Calculated volume per atom, formation energy and density of crystals that contain aluminium

For 9 crystals that contain aluminium, the volume per atom, formation energy and density were calculated with PBE. The calculations were run in VASP 6.6.1, and the results are collected in the table. The mean atomic mass is not a calculated result but follows from the formula.

```
crystal    structure  mean atomic mass (u)  volume per atom (Å³)  formation energy (eV/atom)  density (g/cm³)
ZnAlPt6       P4/mmm                157.86                 15.09                      -0.504             17.4
Al3RhRu2       P-3m1                 64.33                 13.50                      -0.818              7.9
Al5Cu3Au2       C2/m                 71.95                 15.56                      -0.257              7.7
Al5Co2Ru3       C2/m                 55.60                 12.85                      -0.635              7.2
AlCuPbAs2       Pmmm                 89.51                 26.65                       0.173              5.6
KScTaAlO6       P4mm                 38.80                 11.82                      -2.757              5.4
TaAl5         P6_322                 52.64                 16.32                      -0.165              5.4
Al3GaP2N6       P3m1                 24.72                 11.29                      -0.359              3.6
Mg3Al       P6_3/mmc                 24.97                 20.94                       0.004              2.0
```

The largest volume per atom in the table is found for AlCuPbAs2 (26.65 Å³), the smallest for Al3GaP2N6 (11.29 Å³). When the crystals are compared by formation energy, those with the higher values are mostly found to have a larger volume per atom too. An exception is found for Al3GaP2N6 and Al3RhRu2: the formation energy of Al3GaP2N6 is higher (-0.359 eV/atom against -0.818 eV/atom), yet its volume per atom is smaller (11.29 Å³ against 13.50 Å³).